Calculated density of states near the Fermi level and work function of films that contain niobium

We calculated the density of states near the Fermi level and work function of 8 films that contain niobium. The method was PBE. The calculations ran in SIESTA. These calculations start from structures relaxed with LDA.

| crystal | crystal structure | film | DOS within 0.2 eV of the Fermi level (states/eV per atom) | work function (eV) |
|---|---|---|---|---|
| Ba2TiNbS6(10-10) | P-3m1 | 17.3 Å | 0.1 | 3.386 |
| TaNbW2O8(010) | Cmmm | 7.0 Å | 0.3 | 5.024 |
| NbSiC2(10-10) | P6_3mc | 13.7 Å | 0.4 | 3.392 |
| Ta2NbAl9(100) | C2/m | 6.8 Å | 0.5 | 4.194 |
| NbMnGe(10-10) | P-62m | 11.0 Å | 0.7 | 3.783 |
| Nb2W3Mo2(100) | C2/m | 9.9 Å | 0.8 | 3.366 |
| Nb2W7(001) | – | 14 Å, Nb at the surface | 0.9 | 3.255 |
| TiTaNbMo3(010) | Cmm2 | 9.1 Å | 1.0 | 4.208 |

Sort the crystals by work function. The density of states near the Fermi level then follows no clear trend. Ba2TiNbS6(10-10) and Nb2W3Mo2(100) have nearly the same work function: 3.386 eV and 3.366 eV. Their densities of states near the Fermi level differ clearly: 0.1 states/eV per atom and 0.8 states/eV per atom.